**The elastic constant C12 and volume per atom of crystals of three elements**

The table below lists the elastic constant C12 and volume per atom of 8 crystals of three elements, all calculated with PBE+D4 in VASP.

```
crystal  structure  C12 (GPa)  volume per atom (Å³)
Al5AuS8      F-43m      81.65                  18.1
Li2MgO2      P-3m1      64.21                   8.6
Li2CuSb    Heusler      57.14                  15.3
Li2AgSb    Heusler      51.85                  17.0
GaInSe3        R3m      31.78                  25.3
Al2SeS       P-6m2      28.27                  22.8
RbLi2Sb    Heusler       6.89                  24.9
CsLi2Sb    Heusler       3.90                  27.5
```

The elastic constant C12 ranges from 3.90 GPa for CsLi2Sb to 81.65 GPa for Al5AuS8. The elastic constant C12 and the volume per atom largely run against each other here: a higher elastic constant C12 usually comes with a smaller volume per atom. Compare Al5AuS8 and Li2CuSb. Al5AuS8 has the higher elastic constant C12, 81.65 GPa against 57.14 GPa, yet the volume per atom of Al5AuS8, at 18.1 Å³, is larger than the 15.3 Å³ of Li2CuSb.